Calculations with HSE06@PBE in GPAW gave the band gaps of 10 crystals of three elements. The table below shows the results. The crystal structures had been relaxed with PBE before these calculations. The mean atomic mass is not a calculated result. It follows from the chemical formula.

```
crystal	structure	band gap (eV)	mean atomic mass (u)
GeSnS2	Cm	0.331	64
Pb5SeS4	Immm	0.813	124
Al3Ga2Sb5	Cm	1.188	83
Ga3As2P	I-4m2	1.331	65
ZnHg2Se3	C2	1.669	117
Y2Se2S	P-6m2	1.849	74
KBiO3	R-3	2.380	59
ZrSnO4	Pc	4.474	46
La2WO6	R-3	4.847	62
LuNbO4	P2_1	4.928	55
```

The mean atomic mass and the band gap tend to move in opposite directions. A higher mean atomic mass usually goes with a smaller band gap. Compare ZnHg2Se3 and GeSnS2. The mean atomic mass is 117 u for ZnHg2Se3 and 64 u for GeSnS2. The band gap is 1.669 eV for ZnHg2Se3 and 0.331 eV for GeSnS2. So ZnHg2Se3 has the higher mean atomic mass but the larger band gap. The smallest band gap is found for GeSnS2, with 0.331 eV. The largest is found for LuNbO4, with 4.928 eV. Averaged over the 4 crystals that contain oxygen, the band gap is 4.157 eV. Averaged over the others, it is 1.197 eV.